The bulk modulus, Young's modulus, transverse speed of sound and Poisson's ratio of 15 crystals that contain tungsten were computed at the PET-OMat-S level with UPET. The table below gives the results.

```
crystal            bulk modulus (GPa)  Young's modulus (GPa)  transverse speed of sound (km/s)  Poisson's ratio
WMoSi2Ge2 (Cmmm)                182.7                  331.8                               3.9           0.1973
HfW2Si6 (C2/m)                  172.4                  306.3                               3.8           0.2037
WSi2GeO8 (Pmmm)                 223.3                  297.7                               4.3           0.2778
NbAl6W (C2/m)                   133.3                  214.7                               3.9           0.2313
Hf3WSi8 (Amm2)                  131.9                  175.7                               2.9           0.2779
ZrHf2WO8 (P-4m2)                186.3                  246.7                               3.2           0.2793
CoIrW (Imma)                    284.6                  347.1                               2.8           0.2967
CoWSi2 (P4/mmm)                 205.2                  200.4                               2.8           0.3372
Ta3NbW2C6 (P-62m)               305.6                  427.0                               3.6           0.2671
WMoSi2Ge2 (Cm)                  179.9                  328.7                               3.9           0.1969
RuW7 (P-4m2)                    278.2                  289.3                               2.5           0.3267
VWSi (P-62m)                    216.1                  247.2                               3.0           0.3094
TiWCN (P2/m)                    289.5                  372.6                               3.7           0.2855
V6WN7 (R-3)                     278.8                  273.4                               3.6           0.3366
ZnCd5W2N8 (P1)                  113.7                  105.6                               2.3           0.3451
```

Ta3NbW2C6 had the highest Young's modulus, at 427.0 GPa, and ZnCd5W2N8 the lowest, at 105.6 GPa. Where the Young's modulus was higher, the bulk modulus was usually higher too. Against this, WMoSi2Ge2 (Cmmm) had a higher Young's modulus than V6WN7 (331.8 GPa and 273.4 GPa), while its bulk modulus was lower (182.7 GPa and 278.8 GPa).